Here we look at 8 sheets that contain oxygen. Their mean nearest-neighbour distance, effective electron mass and effective hole mass were calculated with r2SCAN+D3(BJ) in VASP and are given in the table.

| crystal | form | mean nearest-neighbour distance (Å) | electron mass (mₑ) | hole mass (mₑ) |
|---|---|---|---|---|
| SnO2 | single layer | 2.095 | 0.3 | 3.45 |
| CdMoTeO6 | 2 layers | 1.863 | 1.1 | 3.66 |
| PtO2 | 4 layers | 2.034 | 0.9 | 1.92 |
| BiClO | 2 layers | 2.561 | 0.3 | 0.73 |
| PbO | single layer | 2.223 | 0.4 | 1.49 |
| ZnSn5O6 | 2 layers | 2.124 | 0.6 | 1.33 |
| Ge3Sb2O9 | 2 layers | 1.776 | 1.9 | 1.96 |
| SbPO4 | single layer | 1.608 | 2.2 | 1.35 |

The mean nearest-neighbour distance and the effective electron mass mostly move in opposite directions here. The tendency does not hold everywhere. Compare PbO and SnO2: the mean nearest-neighbour distance is 2.223 Å for PbO and 2.095 Å for SnO2, while the effective electron mass is 0.4 mₑ for PbO and 0.3 mₑ for SnO2, so the effective electron mass of PbO is larger. Of the crystals in the table, BiClO has the largest mean nearest-neighbour distance, at 2.561 Å, and SbPO4 has the smallest mean nearest-neighbour distance, at 1.608 Å.